## Films that contain tin compared by ionisation energy, electron affinity and minimum direct gap

Values for ionisation energy, electron affinity and minimum direct gap of 7 films that contain tin come from revPBE calculations run in SIESTA. The crystal structures used here were relaxed with PBEsol first.

\begin{tabular}{lrrrrr}
\hline
crystal & crystal structure & film & ionisation energy (eV) & electron affinity (eV) & minimum direct gap (eV) \\
\hline
Si5Sn(11-20) & P3m1 & 7.9 Å, H-capped & 4.620 & 3.37 & 1.25 \\
ZnBeGeSnP4(100) & I-4 & 8.1 Å & 4.745 & 3.99 & 0.87 \\
Mg2SiSnN4(100) & I-4 & 11.8 Å & 4.851 & 4.65 & 0.23 \\
Si2Ge3Sn(11-20) & P3m1 & 4.1 Å, H-capped & 4.856 & 2.66 & 2.23 \\
MgSnAs2(11-20) & R3m & 8.6 Å & 4.979 & 4.29 & 0.69 \\
Sr2HfSnO6(100) & I4/m & 11.4 Å & 5.607 & 2.81 & 2.81 \\
SnO2(001) & rutile & 6.4 Å & 6.501 & 5.71 & 0.79 \\
\hline
\end{tabular}

SnO2(001) has the largest electron affinity (5.71 eV), Si2Ge3Sn(11-20) the smallest (2.66 eV). The minimum direct gap and the electron affinity tend to move in opposite directions: larger minimum direct gap, smaller electron affinity. An exception: Sr2HfSnO6(100) has a larger minimum direct gap than Si2Ge3Sn(11-20) (2.81 eV, 2.23 eV), and still its electron affinity is larger (2.81 eV, 2.66 eV).